Crystals of space group P2_13 that contain sulfur: band gap and lattice parameter a

We look at the band gap and lattice parameter a of 6 crystals of space group P2_13 that contain sulfur. The numbers are calculated, not measured. The method is PBE, and the program is VASP.

```
crystal	band gap (eV)	a (Å)
HfSO	2.875	5.70
ZrSO	2.463	5.74
CoSbS	0.522	5.84
NiSbS	0.000	5.96
PdSbS	0.000	6.27
PdSeS	0.000	6.11
```

The lattice parameter a is largest for PdSbS (6.27 Å). It is smallest for HfSO (5.70 Å). Crystals with a larger band gap mostly have a smaller lattice parameter a. This is a tendency, not a strict rule.